The 6 crystals of three elements in this table are compared by effective electron mass and minimum direct gap. The calculations used PBEsol and were run in Quantum ESPRESSO. All calculations used structures previously relaxed with PBE.

```
crystal,electron mass (mₑ),minimum direct gap (eV)
Al4SbAs3 (R3m),0.092,0.54
CsReSe4 (I4_1/amd),0.730,0.64
RuOsAs4 (P2/m),0.317,0.74
Al5As3P2 (R3m),0.320,1.94
LaScO3 (P-3m1),1.683,2.97
LaScO3 (P3m1),1.011,3.61
```

- There is a general tendency for the effective electron mass to be larger where the minimum direct gap is larger.
- The tendency does not hold for RuOsAs4 and CsReSe4. The minimum direct gap of RuOsAs4, 0.74 eV, is larger than that of CsReSe4, 0.64 eV, but its effective electron mass, 0.317 mₑ, is smaller than the 0.730 mₑ of CsReSe4.
- LaScO3 (P3m1) has the largest minimum direct gap in the table (3.61 eV). The smallest minimum direct gap is found for Al4SbAs3 (0.54 eV).
- Averaged over the 3 crystals that contain arsenic, the minimum direct gap is 1.07 eV, compared with 2.41 eV for the rest.